### Calculated layer spacing, mean nearest-neighbour distance and band gap of sheets that contain bismuth

Here you find 9 sheets that contain bismuth with their layer spacing, mean nearest-neighbour distance and band gap, all calculated with PBE+D3(BJ) using CP2K 2026.2.

| crystal | form | layer spacing (Å) | mean nearest-neighbour distance (Å) | band gap (eV) |
|---|---|---|---|---|
| BiTeCl | 2 layers | 6.2064 | 2.99 | 0.966 |
| Bi2S3 | 2 layers | 9.0698 | 2.80 | 0.678 |
| BiSbSe3 | 3 layers | 9.4213 | 2.88 | 0.286 |
| BiSb3Te2Se4 | 2 layers | 9.6126 | 2.87 | 0.493 |
| Bi2Sb2Te3Se3 | 2 layers | 9.7586 | 2.96 | 0.304 |
| BiSbTe2Se | 3 layers | 9.9222 | 3.02 | 0.337 |
| BiSbTe3 | 3 layers | 10.0944 | 3.07 | 0.343 |
| Bi3SbTe6 | 2 layers | 10.1541 | 3.08 | 0.518 |
| LuBiS2O | 2 layers | 13.8237 | 2.46 | 0.563 |

No crystal in the table has a band gap above that of BiTeCl (0.966 eV) or below that of BiSbSe3 (0.286 eV). Mean nearest-neighbour distance does not follow band gap here in any way I can make out. A mean band gap of 0.380 eV holds for the 6 crystals that contain antimony, and one of 0.736 eV for all others.